Calculated minimum direct gaps of crystals that contain oxygen

The table lists the minimum direct gaps of 13 crystals that contain oxygen, calculated with revPBE+D3(BJ) in Quantum ESPRESSO. These calculations were performed on structures previously relaxed with PBE+D3(BJ). The values of mean atomic mass were taken from the formulas and were not part of the computed results.

```
crystal	minimum direct gap (eV)	mean atomic mass (u)
BPO4 (I222)	6.5	17.63
MgSnO2 (P4mm)	2.0	43.75
MgGeO2 (P4mm)	2.1	32.23
Sb2O3 (Fdd2)	2.9	58.30
ZnSnO2 (P4mm)	1.9	54.02
BiClO (P4/nmm)	3.1	86.81
AgBiH4O4 (P2/m)	1.2	38.49
TeO2 (Pbca)	2.1	53.20
AgSbH4O4 (P2/m)	1.3	29.77
MgPbO2 (P4mm)	2.5	65.88
SrH4O3 (Pmc2_1)	4.8	17.46
Bi2O3 (Fdd2)	2.1	93.19
MgZnH4O4 (P2/m)	3.4	15.77
```

The minimum direct gap ranged from 1.2 eV for AgBiH4O4 to 6.5 eV for BPO4. No clear relation between the mean atomic mass and the minimum direct gap was found in this table. In the series MgGeO2 2.1 eV, MgSnO2 2.0 eV, MgPbO2 2.5 eV, where only one element changed down a group, the minimum direct gap did not change monotonically.